### Results: transverse speed of sound and minimum direct gap of crystals that contain fluorine

All 8 crystals that contain fluorine in the table were calculated in ABINIT 10.8.3 with PBEsol, and the transverse speed of sound and minimum direct gap given are the resulting values.

```
crystal,structure,transverse speed of sound (km/s),minimum direct gap (eV)
ScF3,ReO3 type,4.1,6.84
NaMgF3,cubic perovskite,3.9,6.42
KMgF3,cubic perovskite,3.8,7.40
LiF,wurtzite,3.1,7.65
BaLiF3,cubic perovskite,3.0,6.60
CsSrF3,cubic perovskite,2.3,6.29
RbSnF3,cubic perovskite,1.9,1.48
CsHgF3,cubic perovskite,1.6,2.63
```

The transverse speed of sound ranges from 1.6 km/s for CsHgF3 up to 4.1 km/s for ScF3. Broadly speaking, crystals whose transverse speed of sound is higher mostly have a larger minimum direct gap too. One exception is ScF3 against LiF: ScF3 has the higher transverse speed of sound (4.1 km/s against 3.1 km/s), yet its minimum direct gap is smaller, at 6.84 eV compared with 7.65 eV.